**Computed maximum atomic spin moment and effective electron mass of crystals that contain manganese**

We calculated maximum atomic spin moment and effective electron mass for 13 crystals that contain manganese. The method was r2SCAN, and the program was VASP. These calculations start from structures already relaxed with PBEsol.

```json
[
  {"crystal": "Ca2TiMnO6", "structure": "Fm-3m", "max. spin moment of an atom (μB)": 2.7, "electron mass (mₑ)": 0.582},
  {"crystal": "Mn3CrAgO8", "structure": "C2/m", "max. spin moment of an atom (μB)": 2.9, "electron mass (mₑ)": 1.051},
  {"crystal": "MnCdSeS", "structure": "Cm", "max. spin moment of an atom (μB)": 4.3, "electron mass (mₑ)": 0.237},
  {"crystal": "MnZnS2", "structure": "P-3m1", "max. spin moment of an atom (μB)": 4.4, "electron mass (mₑ)": 0.708},
  {"crystal": "MnCdTe2", "structure": "P3m1", "max. spin moment of an atom (μB)": 4.4, "electron mass (mₑ)": 0.996},
  {"crystal": "MnO", "structure": "R-3m", "max. spin moment of an atom (μB)": 4.4, "electron mass (mₑ)": 0.336},
  {"crystal": "MnAl2O4", "structure": "spinel", "max. spin moment of an atom (μB)": 4.4, "electron mass (mₑ)": 0.384},
  {"crystal": "ZrMnO3", "structure": "R3c", "max. spin moment of an atom (μB)": 4.5, "electron mass (mₑ)": 2.173},
  {"crystal": "CsMnCl3", "structure": "R-3m", "max. spin moment of an atom (μB)": 4.5, "electron mass (mₑ)": 1.408},
  {"crystal": "KMnTlF4", "structure": "I4mm", "max. spin moment of an atom (μB)": 4.6, "electron mass (mₑ)": 0.670},
  {"crystal": "KNaMnF4", "structure": "I4mm", "max. spin moment of an atom (μB)": 4.6, "electron mass (mₑ)": 0.558},
  {"crystal": "CsKMnF4", "structure": "I4mm", "max. spin moment of an atom (μB)": 4.6, "electron mass (mₑ)": 0.488},
  {"crystal": "RbKMnF4", "structure": "I4mm", "max. spin moment of an atom (μB)": 4.6, "electron mass (mₑ)": 0.511}
]
```

Knowing the maximum atomic spin moment of a crystal here says little about its effective electron mass.